Computed elastic constant C33, elastic constant C12 and density in crystals of space group P3m1 that contain cobalt

For 9 crystals of space group P3m1 that contain cobalt, the elastic constant C33, elastic constant C12 and density were calculated with MACE-MPA-0, using MACE 0.3.16. The values are collected below.

```
crystal      C33 (GPa)  C12 (GPa)  density (g/cm³)
CoCuAu             230        129             12.6
TiTaCo             189        158             10.8
CoNiPd2            269        144             10.2
NbCo3Ru2           326        174              9.8
Co8RhRu            391        153              9.6
Co4Ag5Sn3          109         93              9.5
CoNi2Pd3Si3        134        128              7.2
CaZn5CdCo5         170         63              7.1
Al7Co4Cu3          247         95              5.6
```

- The elastic constant C12 and the density tend to go together. A higher elastic constant C12 usually comes with a higher density.
- This does not hold for NbCo3Ru2 against CoCuAu. With 174 GPa its elastic constant C12 is higher than the 129 GPa of CoCuAu, but its density is lower: 9.8 g/cm³ compared with 12.6 g/cm³.
- The density ranges from 5.6 g/cm³ for Al7Co4Cu3 up to 12.6 g/cm³ for CoCuAu.